Films with (001) faces that contain ruthenium: density of states near the Fermi level and surface energy

For 13 films with (001) faces that contain ruthenium, we calculated the density of states near the Fermi level and surface energy. The calculations used PBEsol and were carried out in VASP 6.6.1.

| crystal | crystal structure | film | DOS within 0.2 eV of the Fermi level (states/eV per atom) | surface energy (J/m²) |
|---|---|---|---|---|
| TiRuGe(001) | P4/nmm | 18.2 Å | 0.45 | 1.04 |
| TiRuO4(001) | P2_1/c | 7.3 Å | 0.54 | 1.45 |
| Ga4Ru3(001) | C2/m | 14.3 Å | 0.82 | 1.62 |
| Ru(001) | fcc | 5.6 Å | 1.68 | 3.53 |
| AlCoRu(001) | Cmcm | 6.4 Å | 1.28 | 2.09 |
| AlNiRu(001) | Cmcm | 7.5 Å | 1.01 | 2.31 |
| NiRuGe2(001) | P2_1 | 9.5 Å | 0.60 | 2.15 |
| CoRuSiGe(001) | P2_1 | 9.4 Å | 0.78 | 2.13 |
| Ni2CuRu2(001) | C2/m | 16.1 Å | 1.39 | 3.52 |
| Mg3Ru2(001) | P4_132 | 6.9 Å | 0.50 | 1.55 |
| Ni2RuSi6(001) | Immm | 11.6 Å | 0.39 | 1.85 |
| RhRu2(001) | Cmcm | 8.5 Å | 1.26 | 2.88 |
| SrRuO3(001) | Pnma | 11.1 Å | 0.92 | 1.27 |

In most cases, the crystals with the higher density of states near the Fermi level also show the higher surface energy. Compare SrRuO3(001) with Ni2RuSi6(001). The density of states near the Fermi level is 0.92 states/eV per atom for SrRuO3(001) and 0.39 states/eV per atom for Ni2RuSi6(001). The surface energy is 1.27 J/m² for SrRuO3(001) and 1.85 J/m² for Ni2RuSi6(001). So SrRuO3(001) has the higher density of states near the Fermi level but the lower surface energy. The surface energy is highest for Ru(001) (3.53 J/m²) and lowest for TiRuGe(001) (1.04 J/m²).